# Computed surface energy and band gap for films with (110) faces that contain silver

The following table presents calculated values of the surface energy and band gap for 6 films with (110) faces that contain silver. The calculations were performed in CP2K 2026.2 with LDA.

| crystal | crystal structure | film | surface energy (J/m²) | band gap (eV) |
|---|---|---|---|---|
| AlAgSe2(110) | I-42d | 6.3 Å | 0.479 | 1.23 |
| InAgSe2(110) | I-42d | 4.3 Å | 0.392 | 1.74 |
| TiAg(110) | P4/nmm | 6.1 Å | 1.976 | 0.00 |
| GaAgSe2(110) | I-42d | 6.3 Å | 0.440 | 1.26 |
| Al2CuAg(110) | P4mm | 6.0 Å | 1.278 | 0.00 |
| CdAg(110) | CsCl type | 11.7 Å | 1.025 | 0.00 |

The band gap and the surface energy tend to move in opposite directions: crystals with a larger band gap mostly show a lower surface energy. The mean band gap is 1.41 eV for the 3 crystals that contain selenium and 0.00 eV for those that do not.